Calculations with r2SCAN, run in VASP, provide the longitudinal speed of sound and effective hole mass of the 10 crystals of space group I-4 that contain arsenic listed below.

<table>
<tr><th>crystal</th><th>longitudinal speed of sound (km/s)</th><th>hole mass (mₑ)</th></tr>
<tr><td>Be2SiGeAs4</td><td>6.01</td><td>0.2</td></tr>
<tr><td>Cd2SiGeAs4</td><td>4.54</td><td>0.1</td></tr>
<tr><td>BeCdGe2As4</td><td>4.88</td><td>0.1</td></tr>
<tr><td>MgHgGe2As4</td><td>4.28</td><td>0.1</td></tr>
<tr><td>Be2SiSnAs4</td><td>5.59</td><td>0.2</td></tr>
<tr><td>AlGa4As5</td><td>5.24</td><td>0.2</td></tr>
<tr><td>GaInCdSiAs4</td><td>4.68</td><td>0.1</td></tr>
<tr><td>Mg2SiGeAs4</td><td>5.18</td><td>0.2</td></tr>
<tr><td>Ga4InAs5</td><td>4.87</td><td>0.1</td></tr>
<tr><td>Mg2SiSnAs4</td><td>4.92</td><td>0.3</td></tr>
</table>

Among the crystals in the table, Be2SiGeAs4 has the highest longitudinal speed of sound, at 6.01 km/s, while MgHgGe2As4 has the lowest, at 4.28 km/s. As a rule, those crystals whose effective hole mass is larger also have a longitudinal speed of sound that is higher. Not every pair follows the trend. Mg2SiSnAs4, whose effective hole mass is larger than that of Be2SiGeAs4 (0.3 mₑ versus 0.2 mₑ), has a longitudinal speed of sound of 4.92 km/s, which is lower than the 6.01 km/s found for Be2SiGeAs4. For the 3 crystals that contain beryllium, the longitudinal speed of sound averages 5.49 km/s. The other crystals have a mean value of 4.82 km/s.